Calculated density of states near the Fermi level and work function of films that contain molybdenum

Below are the calculated density of states near the Fermi level and work function of 16 films that contain molybdenum. All values were obtained with LDA in VASP. Prior to these calculations, the structures were relaxed with r2SCAN.

```
crystal	crystal structure	film	DOS within 0.2 eV of the Fermi level (states/eV per atom)	work function (eV)
MoB2(11-20)	P6/mmm	7.6 Å	0.7	5.54
Ti2MoSi6(001)	C222	19.4 Å	0.5	3.95
W2MoSi6(100)	C2/m	15.6 Å	0.3	4.63
Ag2Mo3(100)	C2/m	20.4 Å	0.7	4.37
MoAsP(010)	Cmc2_1	5.7 Å	0.8	5.05
MoSiC2(11-20)	P3m1	7.7 Å	0.5	4.87
WMo2(0001)	CdI2 type	10.9 Å	0.7	4.29
MoSiGe(010)	Fdd2	4.4 Å	0.8	4.59
TiMo2S4(010)	C2/m	6.3 Å	0.8	4.98
MoP2(010)	Cmc2_1	22.3 Å	0.2	4.99
TiMoN2(10-10)	P-3m1	9.8 Å	0.4	4.54
Ni4Mo(100)	I4/m	11.3 Å	1.0	5.07
WMoSi3Ge(010)	Amm2	9.1 Å	0.5	4.56
WMo(001)	Imma	8.9 Å	0.9	4.98
Ti3MoN2(010)	Imm2	8.3 Å	0.9	3.83
Nb2Mo3(100)	C2/m	19.4 Å	0.6	4.30
```

The work function and the density of states near the Fermi level show no clear relation in this table. Although MoAsP(010) and MoP2(010) differ little in work function, with 5.05 eV and 4.99 eV, the density of states near the Fermi level is 0.8 states/eV per atom for MoAsP(010) and 0.2 states/eV per atom for MoP2(010). Crystals that contain titanium, 4 in number, average a work function of 4.33 eV. The rest average 4.77 eV.